The Young's modulus, transverse speed of sound, elastic constant C12 and Poisson's ratio in this table come from PW91 calculations in SIESTA 5.4.2 and cover 6 crystals that contain antimony.

```
crystal	structure	Young's modulus (GPa)	transverse speed of sound (km/s)	C12 (GPa)	Poisson's ratio
AlIn2SbP2	I-4m2	73.5	2.5	24.69	0.2831
KMgSb	P4/nmm	36.5	2.2	8.12	0.2342
In2SbP	R3m	58.2	2.1	29.95	0.2854
Mg2CdSb2	P-3m1	16.2	1.1	44.25	0.4354
AlIn2SbAs2	I-4m2	65.7	2.3	23.15	0.2784
GaAlSb2	P3m1	70.1	2.5	29.74	0.2500
```

The highest elastic constant C12 in the table belongs to Mg2CdSb2 (44.25 GPa), the lowest to KMgSb (8.12 GPa). As a rule, the higher the elastic constant C12, the higher the Poisson's ratio, although the trend is not strict. One exception is GaAlSb2: its elastic constant C12 is higher than that of AlIn2SbP2 (29.74 GPa against 24.69 GPa), yet its Poisson's ratio is lower (0.2500 against 0.2831).